**Computed band gap, surface energy, ionisation energy and mean nearest-neighbour distance for films with (100) faces**

The table lists band gap, surface energy, ionisation energy and mean nearest-neighbour distance for 13 films with (100) faces. All values were calculated with r2SCAN in VASP 6.6.1.

```
crystal        crystal structure    film  band gap (eV)  surface energy (J/m²)  ionisation energy (eV)  mean nearest-neighbour distance (Å)
TaAlO4(100)                 C2/m   5.8 Å          4.834                    0.8                     8.0                               1.8361
ZrO2(100)                   C2/m   6.3 Å          4.824                    0.7                     7.8                               2.0051
YOF(100)                  P4/nmm   3.8 Å          4.750                    1.0                     5.9                               2.1475
HfO2(100)                 Pca2_1   5.2 Å          4.603                    1.5                     7.7                               1.9866
Mg5ZnO6(100)                C2/m   6.3 Å          3.638                    1.1                     5.2                               2.0902
Ta2ZnO6(100)            P4_2/mnm   7.1 Å          3.558                    1.1                     7.7                               1.8960
Cd2SeS(100)               Pmn2_1   4.3 Å          2.394                    0.3                     6.1                               2.4998
MgSb2O6(100)            P4_2/mnm   9.5 Å          2.296                    1.5                     8.6                               1.9589
CdPb2S3(100)                Immm   4.0 Å          2.229                    0.3                     5.1                               2.5690
RbO(100)                    Immm   8.3 Å          1.451                    0.4                     2.0                               2.1246
AlIn2Sb3(100)              I-4m2   9.2 Å          1.022                    0.5                     4.9                               2.7514
Mg4HgTe5(100)                I-4  15.3 Å          0.970                    0.6                     5.8                               2.7344
Mg4ZnO5(100)                C2/m  17.2 Å          0.608                    3.3                     4.4                               2.0206
```

At 4.834 eV, the band gap of TaAlO4(100) is the largest here. The band gap of Mg4ZnO5(100), 0.608 eV, is the smallest. The band gap and the ionisation energy tend to go together. A larger band gap usually comes with a higher ionisation energy.

This does not hold for YOF(100) and MgSb2O6(100). YOF(100) has the larger band gap of the two, 4.750 eV against 2.296 eV. Its ionisation energy of 5.9 eV is lower than the 8.6 eV of MgSb2O6(100). Of these crystals, 9 contain oxygen. Their mean band gap is 3.396 eV, against 1.654 eV for the others.